For 17 crystals of space group C2, the Young's modulus, Poisson's ratio and Debye temperature were calculated with PBE using the unnamed code. The results are collected in the following table.

| crystal | Young's modulus (GPa) | Poisson's ratio | elastic Debye temperature (K) |
|---|---|---|---|
| GeC2O6 | 187.04 | 0.24 | 696 |
| Ta4AsP3 | 294.16 | 0.25 | 419 |
| ScInSi2O7 | 171.29 | 0.31 | 579 |
| ZnHg2Se3 | 22.51 | 0.25 | 123 |
| Zr2GeO6 | 22.13 | 0.00 | 223 |
| ScGaSi2O7 | 180.30 | 0.31 | 632 |
| LaScSi2O7 | 146.12 | 0.32 | 523 |
| Sc2TaNbO8 | 144.62 | 0.34 | 446 |
| LuScSi2O7 | 176.12 | 0.30 | 543 |
| Mg2Zn3CdO6 | 101.72 | 0.35 | 397 |
| Ta3NbP4 | 302.55 | 0.25 | 459 |
| MgZn3Cd2O6 | 86.96 | 0.37 | 338 |
| V2MnCdO7 | 55.79 | 0.39 | 307 |
| ZnHg2Te3 | 25.86 | 0.23 | 124 |
| Ga3In2P5 | 104.07 | 0.25 | 362 |
| Ga6SbAs2P3 | 104.99 | 0.23 | 350 |
| Ge3SnF8 | 13.35 | 0.19 | 154 |

The Young's modulus ranges from 13.35 GPa for Ge3SnF8 to 302.55 GPa for Ta3NbP4. Crystals with a higher Debye temperature tend to have a higher Young's modulus as well.

The tendency does not hold for ScInSi2O7 and Ta4AsP3. Although the Debye temperature of ScInSi2O7 is higher (579 K, compared with 419 K), its Young's modulus of 171.29 GPa is lower than the 294.16 GPa of Ta4AsP3. Averaged over the 3 crystals that contain tantalum, the Young's modulus is 247.11 GPa. For the others the average is 99.88 GPa.